**Minimum optical phonon frequency, net spin moment per atom and lattice parameter a of crystals with the cubic perovskite structure**

Below are the minimum optical phonon frequency, net spin moment per atom and lattice parameter a of 6 crystals with the cubic perovskite structure. All values were calculated with PBEsol, using VASP.

```
crystal	min. optical phonon at Γ (cm⁻¹)	net moment per atom (μB)	a (Å)
KCrH3	181.05	0.8	3.85
LaFeO3	110.94	0.5	3.81
KVF3	107.05	0.6	4.11
InFeO3	-103.04	0.5	3.74
YFeO3	-107.07	0.5	3.72
TiVO3	-199.99	0.6	3.79
```

The highest minimum optical phonon frequency belongs to KCrH3 (181.05 cm⁻¹), the lowest minimum optical phonon frequency to TiVO3 (-199.99 cm⁻¹). The lattice parameter a and the minimum optical phonon frequency tend to rise together. Compare KVF3 with KCrH3: the lattice parameter a is 4.11 Å and 3.85 Å, so KVF3 has the larger lattice parameter a. The minimum optical phonon frequency of KVF3 (107.05 cm⁻¹) is nevertheless lower than that of KCrH3 (181.05 cm⁻¹). Negative values in the phonon table are to be read as imaginary frequencies. They indicate that this form of the structure is not stable.